**Minimum direct gap and density of crystals of space group P-42m**

Values of minimum direct gap and density were computed with PBE in VASP for 13 crystals of space group P-42m. They are listed below.

| crystal | minimum direct gap (eV) | density (g/cm³) |
|---|---|---|
| CaCdHg6S8 | 0.23 | 6.11 |
| Mg3Cd3P4 | 0.32 | 3.85 |
| Zr3HfSe8 | 0.50 | 6.22 |
| AlGaIn2N4 | 0.68 | 5.90 |
| B4SbAs2P | 0.96 | 4.98 |
| AlGaIn2P4 | 1.15 | 3.98 |
| Al6GaBP8 | 1.41 | 2.60 |
| Sc2HgS4 | 1.58 | 3.67 |
| NaSr2LaTi4O12 | 1.85 | 4.98 |
| Al5Ga2InN8 | 2.37 | 4.52 |
| CaBe6CdS8 | 3.02 | 2.72 |
| Zr3HfO8 | 4.21 | 7.00 |
| ZrHf3O8 | 4.49 | 9.24 |

Of all crystals in the table, ZrHf3O8 has the highest density, at 9.24 g/cm³. Al6GaBP8 has the lowest, at 2.60 g/cm³. Comparing the minimum direct gap with the density for these crystals gives no clear relation.